# Crystals of three elements: volume per atom, Debye temperature, bulk modulus and formation energy

For 12 crystals of three elements, I give the volume per atom, Debye temperature, bulk modulus and formation energy below. These are calculated values, obtained with PBE as implemented in VASP 6.6.1.

| crystal | volume per atom (Å³) | elastic Debye temperature (K) | bulk modulus (GPa) | formation energy (eV/atom) |
|---|---|---|---|---|
| CsPbI3 (cubic perovskite) | 52.6 | 106.83 | 14.8 | −1.128 |
| K2BaS2 (P-3m1) | 33.3 | 222.26 | 25.0 | −1.435 |
| NaInSe (P4/mmm) | 31.9 | 169.81 | 18.8 | −0.465 |
| CdPbSe2 (R-3m) | 26.7 | 189.83 | 53.6 | −0.520 |
| Zn3Se2S (I-4m2) | 22.4 | 290.23 | 60.8 | −0.730 |
| Al8AsP7 (Cm) | 21.2 | 515.63 | 80.7 | −0.610 |
| MgGa2P2 (P6_3/mmc) | 19.7 | 406.41 | 67.7 | −0.393 |
| ScH2F (P4/mmm) | 15.4 | 518.29 | 55.2 | −1.432 |
| Ta4C3N (Pm-3m) | 11.1 | 558.50 | 327.7 | −0.702 |
| Ta2Nb3N5 (P-6m2) | 10.9 | 678.90 | 324.0 | −1.168 |
| Al3InO6 (R3) | 9.7 | 725.92 | 200.2 | −2.599 |
| Ti2TaB6 (R-3m) | 8.8 | 929.61 | 273.0 | −0.957 |

- I see a tendency for a higher Debye temperature to go with a higher bulk modulus. It is not without exceptions.
- I note an exception in ScH2F and MgGa2P2. The Debye temperature is 518.29 K for ScH2F and 406.41 K for MgGa2P2, and the bulk modulus is 55.2 GPa and 67.7 GPa, so the bulk modulus of ScH2F is lower.
- Mean bulk modulus: 308.2 GPa for the 3 crystals that contain tantalum, 64.1 GPa for all others.

PBE usually gives volumes slightly larger than measured, and so densities slightly too low.